The table lists the maximum atomic spin moment, distance to the site's neighbours and change in volume per atom of 6 antimony-doped crystals, calculated with PBEsol in Quantum ESPRESSO.

```
crystal   crystal structure                      defect  max. spin moment of an atom (μB)  mean distance to neighbours (Å)  change in volume (%)
TiSiO4                   P2  Sb-doped, cell of 36 atoms                              0.15                             1.97                 -0.51
FeCo2Si             Heusler  Sb-doped, cell of 32 atoms                              2.71                             2.52                  2.51
La2SiO5              P2_1/c  Sb-doped, cell of 32 atoms                              0.24                             1.97                  2.98
Ca2Mn3O8               C2/m  Sb-doped, cell of 26 atoms                              2.36                             2.03                  3.23
Al2CuO4              spinel  Sb-doped, cell of 28 atoms                              0.31                             2.06                  4.53
GeO2               P4_12_12  Sb-doped, cell of 24 atoms                              0.21                             1.99                  5.36
```

In the table, Sb-doped FeCo2Si has the largest maximum atomic spin moment, at 2.71 μB, and Sb-doped TiSiO4 has the smallest maximum atomic spin moment, at 0.15 μB. In most cases, a crystal whose distance to the site's neighbours is larger also has a larger maximum atomic spin moment. Sb-doped Al2CuO4 and Sb-doped Ca2Mn3O8 run against this tendency. Sb-doped Al2CuO4 has the larger distance to the site's neighbours, 2.06 Å against 2.03 Å, but its maximum atomic spin moment, 0.31 μB, is smaller than the 2.36 μB of Sb-doped Ca2Mn3O8.